Table of volume per atom and density for crystals that contain sulfur

We now look at 14 crystals that contain sulfur. Their volume per atom and density, as given below, come from PBE+D3(BJ) calculations carried out in SIESTA 5.4.2. The mean atomic mass is simply worked out from the formula, so it is not a result of the calculations.

```
crystal,volume per atom (Å³),density (g/cm³),mean atomic mass (u)
Mg4CdS5 (R3m),23.328,2.63,37
KAgGeS3 (P2_1),24.343,3.59,53
BaS2 (Cmcm),30.899,3.61,67
Mg4Cd2Te3Se2S (Cm),29.955,4.13,75
Se2S (C2),24.398,4.31,63
AgGaS2 (I-42d),21.608,4.64,60
Sb2S3 (R-3m),23.972,4.71,68
Sb2S3 (C2/m),23.836,4.73,68
GaIn2Se2S (Cm),27.147,4.99,82
AgGaS2 (R3m),19.068,5.26,60
In4Se3S (P-6m2),28.724,5.26,91
In4Se3S (P-3m1),28.718,5.26,91
Cd2SO (P-4m2),20.512,5.52,68
Hg6Te4SeS (C222),32.644,7.74,152
```

The highest density in the table belongs to Hg6Te4SeS (7.74 g/cm³). The lowest density belongs to Mg4CdS5 (2.63 g/cm³). There is a general tendency for the mean atomic mass to be higher in crystals whose density is higher. Not every pair follows this. Although AgGaS2 (R3m) has a higher density than Mg4Cd2Te3Se2S (5.26 g/cm³ against 4.13 g/cm³), its mean atomic mass is lower (60 u against 75 u). At first sight it may seem odd that Mg4Cd2Te3Se2S is less dense than AgGaS2 (R3m) although its atoms are heavier. The explanation is that they take up more room, with a volume per atom of 29.955 Å³ against 19.068 Å³. Since density is mean atomic mass divided by volume per atom, this is the whole reason.